**Indium-doped crystals that contain oxygen: calculated substitution energy and gap between filled and empty levels**

We calculated the substitution energy and gap between filled and empty levels of 8 indium-doped crystals that contain oxygen with PBE, using Quantum ESPRESSO 7.5, and the results are collected in the table.

```
crystal,crystal structure,defect,substitution energy (eV),gap between filled and empty levels (eV)
AlGaO3,R3c,"In-doped, cell of 40 atoms",1.2,3.4
BaSnO3,cubic perovskite,"In-doped, cell of 40 atoms",1.7,0.0
ZnGeO3,R-3,"In-doped, cell of 40 atoms",2.6,0.0
MgZnAl4O8,Cm,"In-doped, cell of 28 atoms",3.0,3.0
ScAlO3,R32,"In-doped, cell of 40 atoms",3.7,4.2
Sc2Si2O7,C2/m,"In-doped, cell of 33 atoms",5.1,4.1
Mg2Al3GaO8,C2/m,"In-doped, cell of 28 atoms",5.9,0.0
HfSiO4,I4_1/amd,"In-doped, cell of 36 atoms",8.6,0.0
```

The gap between filled and empty levels and the substitution energy do not appear to be connected in any evident way here.